# Computed formation energy, density and mean nearest-neighbour distance for crystals that contain zirconium

For 12 crystals that contain zirconium I computed the formation energy, density and mean nearest-neighbour distance with PET-MAD-S 1.6. The calculations were carried out in UPET 0.3.1, and the table summarizes the results. I obtained the mean atomic mass from the chemical formula alone, not from the calculations.

| crystal | structure | formation energy (eV/atom) | density (g/cm³) | mean nearest-neighbour distance (Å) | mean atomic mass (u) |
|---|---|---|---|---|---|
| ZrTi7Si8 | Pmmm | -0.5271 | 4.51 | 2.6244 | 40.69 |
| Zr3Si3N8 | R-3m | -1.1533 | 5.04 | 1.8926 | 33.57 |
| ZrTiSi3Ge | C222 | -0.4704 | 5.19 | 2.6162 | 49.33 |
| ZrTi2C3 | P-3m1 | -1.0026 | 5.50 | 2.2204 | 37.17 |
| ZrTi4N5 | I4/mmm | -1.9433 | 5.76 | 2.0982 | 35.27 |
| ZrTiN | Pmn2_1 | -1.3955 | 5.97 | 2.1475 | 51.03 |
| Zr4TiC5 | C2/m | -1.0146 | 6.23 | 2.2918 | 47.28 |
| Zr2SiAs | Pmn2_1 | -0.9515 | 6.40 | 2.7185 | 71.36 |
| Zr3Hf2Si2N3 | Immm | -1.1482 | 8.11 | 2.3565 | 72.88 |
| ZrTaSiGe | Pmm2 | -0.3624 | 8.86 | 2.6540 | 93.22 |
| ZrTa2C3 | I4/mmm | -0.8363 | 11.55 | 2.2345 | 81.53 |
| ZrHf6TiC2N6 | Pm | -1.7584 | 11.69 | 2.2438 | 82.38 |

- I find the largest mean nearest-neighbour distance for Zr2SiAs (2.7185 Å) and the smallest mean nearest-neighbour distance for Zr3Si3N8 (1.8926 Å).
- I observe a general tendency for the formation energy to be higher in crystals whose mean nearest-neighbour distance is larger, with some exceptions.
- The trend breaks down for Zr2SiAs relative to ZrTiSi3Ge. Its mean nearest-neighbour distance is larger, at 2.7185 Å against 2.6162 Å, but its formation energy is lower, at -0.9515 eV/atom against -0.4704 eV/atom.
- With mean nearest-neighbour distances of 2.2204 Å and 2.2438 Å, ZrTi2C3 and ZrHf6TiC2N6 are almost alike in this respect. Their formation energies, however, are distinctly different: -1.0026 eV/atom and -1.7584 eV/atom.